### Point defects in crystals that contain tin and their distance to the site's neighbours and change in volume per atom

The following table gives distance to the site's neighbours and change in volume per atom for 13 point defects in crystals that contain tin. Each value is a calculated one. The method is GFN1-xTB, and the program is tblite.

| crystal | crystal structure | defect | mean distance to neighbours (Å) | change in volume (%) |
|---|---|---|---|---|
| Si4Ge7Sn3 | R3m | 4.76% C | 2.1352 | -3.433 |
| Si7GeSn2 | Cm | 7.14% B | 2.1894 | -5.505 |
| Ge2Sn | P3m1 | B-doped, cell of 24 atoms | 2.2543 | -3.965 |
| Si4Ge5Sn | Imm2 | P-doped, cell of 30 atoms | 2.4045 | -1.675 |
| Si6GeSn | P-42m | As-doped, cell of 32 atoms | 2.4785 | -0.744 |
| Si2Sn | P3m1 | 12.5% Al | 2.5748 | 0.229 |
| Sn | diamond | P-doped, cell of 32 atoms | 2.6053 | -1.628 |
| SiGeSn | P3m1 | As-doped, cell of 24 atoms | 2.6067 | -1.095 |
| SiGe6Sn5 | P31m | As-doped, cell of 36 atoms | 2.6193 | -0.003 |
| Si3Ge3SnC | Pmm2 | Bi-doped, cell of 32 atoms | 2.6272 | 0.803 |
| SiGe4Sn | P3m1 | In-doped, cell of 36 atoms | 2.6989 | 0.009 |
| Si6SnC | R3m | Sb-doped, cell of 32 atoms | 2.7201 | 4.142 |
| SiSn7 | P-43m | Sb-doped, cell of 32 atoms | 2.8178 | 1.338 |

In most cases, a larger distance to the site's neighbours comes with a larger change in volume per atom. P-doped Sn and As-doped Si6GeSn break the pattern. The distance to the site's neighbours is 2.6053 Å for P-doped Sn and 2.4785 Å for As-doped Si6GeSn. The change in volume per atom is -1.628 % for P-doped Sn and -0.744 % for As-doped Si6GeSn, so that of P-doped Sn is smaller. We can split the table in two. The 9 crystals that contain germanium average -1.734 % in change in volume per atom. The others average 1.020 %. The distance to the site's neighbours of In-doped SiGe4Sn (2.6989 Å) is close to that of Sb-doped Si6SnC (2.7201 Å). The change in volume per atom is not. It is 0.009 % for In-doped SiGe4Sn and 4.142 % for Sb-doped Si6SnC.